Table of volume per atom, maximum zone-centre phonon frequency without LO shift and band gap for crystals of space group P-42m

We now look at 15 crystals of space group P-42m. Their volume per atom, maximum zone-centre phonon frequency without LO shift and band gap, as given below, come from PBEsol calculations carried out in VASP. Unlike the other columns, the mean atomic mass needs no calculation of the crystal. The formula fixes it.

| crystal | volume per atom (Å³) | max. phonon at Γ, no LO shift (cm⁻¹) | band gap (eV) | mean atomic mass (u) |
|---|---|---|---|---|
| HfGe3O8 | 9.9 | 818.4 | 1.726 | 44 |
| HfSn3O8 | 11.3 | 707.0 | 1.729 | 55 |
| Al4SbAsN2 | 16.6 | 676.7 | 0.000 | 42 |
| Au8SO3 | 18.5 | 602.2 | 0.417 | 138 |
| AlGa2SbN4 | 12.8 | 590.0 | 0.000 | 43 |
| Ag8SO3 | 18.9 | 561.8 | 0.245 | 79 |
| Si5Sn2C | 20.0 | 559.3 | 0.000 | 49 |
| ZrHf2TiS8 | 19.3 | 384.0 | 0.606 | 63 |
| Mg3Cd3P4 | 22.1 | 346.3 | 0.411 | 53 |
| ZnGa2S4 | 20.2 | 344.4 | 2.064 | 48 |
| Mg3Cd3As4 | 24.3 | 307.2 | 0.000 | 71 |
| Zn4TeSe2S | 22.9 | 276.8 | 0.999 | 72 |
| Mg3Cd3Sb4 | 29.4 | 258.1 | 0.000 | 90 |
| ZrHf3Se8 | 23.0 | 234.6 | 0.314 | 105 |
| Na2HgI4 | 42.1 | 165.1 | 1.939 | 108 |

Crystals with a higher maximum zone-centre phonon frequency without LO shift mostly have a smaller volume per atom, although this is a tendency rather than a strict rule. Compare Al4SbAsN2 with AlGa2SbN4. Although the maximum zone-centre phonon frequency without LO shift of Al4SbAsN2 (676.7 cm⁻¹) is higher than that of AlGa2SbN4 (590.0 cm⁻¹), the volume per atom of Al4SbAsN2 (16.6 Å³) is larger than that of AlGa2SbN4 (12.8 Å³). Averaged over the 4 crystals that contain oxygen, the volume per atom is 14.7 Å³, compared with 23.0 Å³ for the remaining crystals.

We should keep in mind that these results do not show whether each crystal can be made. Some are known only from calculations.